The table below lists density and mean nearest-neighbour distance for 7 crystals of two elements, calculated with r2SCAN in GPAW. The mean atomic mass is not a calculated result. It follows from the formula.

\begin{tabular}{lrrrr}
\hline
crystal & structure & density (g/cm³) & mean nearest-neighbour distance (Å) & mean atomic mass (u) \\
\hline
MoB & WC type & 7.803 & 2.2712 & 53 \\
PbTe & rock salt & 8.014 & 3.2613 & 167 \\
InS & Pnnm & 4.957 & 2.5224 & 73 \\
RuP2 & Pnnm & 6.172 & 2.2788 & 54 \\
HfRe2 & P6\_3/mmc & 17.875 & 2.7300 & 184 \\
BaPd2 & cubic Laves & 8.905 & 3.0112 & 117 \\
AlIr & R-3m & 12.913 & 2.6050 & 110 \\
\hline
\end{tabular}

The table shows a tendency for density to be higher where mean atomic mass is higher. The tendency does not hold for PbTe and AlIr. With mean atomic mass values of 167 u and 110 u, the density of PbTe is lower: 8.014 g/cm³ against 12.913 g/cm³.

PbTe has the heavier atoms, yet it is less dense than AlIr. The reason is the volume per atom: 34.69 Å³ for PbTe against 14.09 Å³ for AlIr. InS and MoB also break the tendency. InS has the higher mean atomic mass of the two, 73 u against 53 u, but its density of 4.957 g/cm³ is lower than the 7.803 g/cm³ of MoB. InS is less dense than MoB despite its heavier atoms. Each atom of InS occupies 24.60 Å³, compared with 11.36 Å³ for MoB, and that accounts for the difference.